### A table of calculated effective hole mass, minimum direct gap and effective electron mass for crystals that contain caesium

We calculated the effective hole mass, minimum direct gap and effective electron mass of 9 crystals that contain caesium with PBE, using FLEUR MaX-R8.1, and collected the results in the table below. The crystal structures had been relaxed with PBEsol before these calculations.

```
crystal,hole mass (mₑ),minimum direct gap (eV),electron mass (mₑ)
CsLuF4 (R-3m),3.88,6.461,0.46
CsF (rock salt),1.87,5.754,0.41
CsMgCl3 (R-3m),1.69,5.286,0.42
CsRbI2 (P-3m1),1.19,3.920,0.34
Cs2NaI3 (P-3m1),1.19,3.713,0.32
Cs2LiGaCl6 (R-3m),1.67,3.160,0.80
Cs2LiAlH6 (Fm-3m),0.78,2.774,0.45
CsPbBrCl2 (P4/mmm),0.17,1.629,0.21
CsRbGe2Cl6 (P4/mmm),0.06,0.620,0.14
```

- Across the table, the minimum direct gap and the effective hole mass mostly increased together.
- The comparison of CsRbI2 with Cs2LiGaCl6 ran counter to this: a minimum direct gap of 3.920 eV against 3.160 eV came with an effective hole mass of 1.19 mₑ against 1.67 mₑ, so the effective hole mass of CsRbI2 was smaller.
- The extremes of the minimum direct gap were 6.461 eV for CsLuF4 and 0.620 eV for CsRbGe2Cl6.
- A mean minimum direct gap of 2.674 eV was found for the 4 crystals that contain chlorine, and one of 4.524 eV for the rest.